## Crystals of four elements: minimum direct gap and formation energy

Calculations with r2SCAN in the unnamed code were performed for 13 crystals of four elements, and the resulting minimum direct gap and formation energy are collected in the table below.

```
crystal     structure  minimum direct gap (eV)  formation energy (eV/atom)
MgAg2GeTe4      I-42m                    0.336                       -0.32
AlGaIn2As4      P-4m2                    0.733                       -0.44
GaCdSbSe          R3m                    0.574                       -0.48
ZnCd4Te4Se        R3m                    0.880                       -0.59
TiZnCu2S4       I-42m                    0.985                       -0.92
Mg3Cd3SeS5       P3m1                    1.739                       -1.22
Y3Si5N9O         Pbcm                    3.466                       -1.77
BaCdBiF        P4/nmm                    0.486                       -1.94
MgAlInO4          R3m                    3.521                       -2.67
Zr2GeSnO8       I-42m                    3.382                       -2.73
ZrHf2SnO8        Pmm2                    3.228                       -3.23
Ba2SrTi3O9      P-3m1                    2.371                       -3.42
Ca2ZrHfO6        I4/m                    4.494                       -3.56
```

A higher formation energy tends to go with a smaller minimum direct gap in this table. This does not hold for ZnCd4Te4Se and BaCdBiF. The formation energy of ZnCd4Te4Se is higher (-0.59 eV/atom against -1.94 eV/atom), but its minimum direct gap is larger (0.880 eV against 0.486 eV).

A further exception is given by Y3Si5N9O and Ba2SrTi3O9. The higher formation energy is found for Y3Si5N9O (-1.77 eV/atom against -3.42 eV/atom), yet its minimum direct gap (3.466 eV) is larger than that of Ba2SrTi3O9 (2.371 eV). Taken together, the 6 crystals that contain oxygen give a mean formation energy of -2.90 eV/atom, the remaining ones a mean of -0.84 eV/atom. The lowest formation energy is obtained for Ca2ZrHfO6, with -3.56 eV/atom, and the highest for MgAg2GeTe4, with -0.32 eV/atom.